For 18 point defects in crystals that contain aluminium I calculated the maximum gap near the Fermi level and defect formation energy with r2SCAN, using VASP, and the following table sets out the results.

| crystal | crystal structure | defect | max. gap near the Fermi level (eV) | defect formation energy (eV) |
|---|---|---|---|---|
| Sc3AlIn2N6 | P31m | Al-on-In antisite, cell of 36 atoms | 2.142 | -2.5 |
| ScZn3AlO6 | R3m | Al-on-Zn antisite (site 2 of 3), cell of 33 atoms | 2.637 | -2.1 |
| AlGaIn2Sb4 | P-4m2 | Al-on-Ga antisite, cell of 32 atoms | 0.548 | -0.1 |
| AlInBiAs | Pm | Bi-on-In antisite (site 1 of 2), cell of 32 atoms | 0.269 | 1.1 |
| Sc2AlGaO6 | Cm | H interstitial, cell of 31 atoms | 3.615 | 1.8 |
| AlGa5Sb6 | C222 | Ga vacancy (site 3 of 3), cell of 23 atoms | 0.389 | 2.5 |
| AlF3 | ReO3 type | Li interstitial, cell of 33 atoms | 8.489 | 2.8 |
| Al4As3P | Pmm2 | As-on-Al antisite (next to 2 As and 2 P), cell of 32 atoms | 0.510 | 2.8 |
| Li3Al2GaO6 | C2/m | Ga-on-Al antisite, cell of 48 atoms | 6.076 | 3.3 |
| ScAlN2 | P4/mmm | N vacancy (next to 4 Al and 2 Sc), cell of 31 atoms | 0.733 | 3.8 |
| Al4Sb3As | I-42m | Sb vacancy (site 2 of 2), cell of 31 atoms | 0.264 | 4.0 |
| GaAlN2 | P3m1 | N vacancy (next to 1 Al and 3 Ga), cell of 31 atoms | 2.098 | 4.4 |
| Sc3AlN4 | P2/m | N vacancy (site 5 of 6), cell of 31 atoms | 0.454 | 4.6 |
| Al2AsP | Pm | P vacancy (site 1 of 3), cell of 23 atoms | 0.675 | 4.6 |
| Al4AsP3 | Amm2 | P vacancy (site 1 of 2), cell of 31 atoms | 0.887 | 4.7 |
| Na3LiAl4O8 | C2 | Na vacancy (site 2 of 2), cell of 31 atoms | 4.628 | 4.7 |
| ScAl2N3 | P6_3mc | Sc interstitial, cell of 49 atoms | 1.758 | 6.2 |
| Al2O3 | R-3 | Al vacancy (site 2 of 3), cell of 39 atoms | 6.417 | 13.7 |

If we sort the table by defect formation energy, the Al-on-In antisite in Sc3AlIn2N6 comes at one end with -2.5 eV and the Al vacancy in Al2O3 at the other with 13.7 eV. Here defect formation energy and maximum gap near the Fermi level do not follow each other in any obvious way. The mean defect formation energy is -0.5 eV for the 3 crystals that contain indium and 4.1 eV for all others.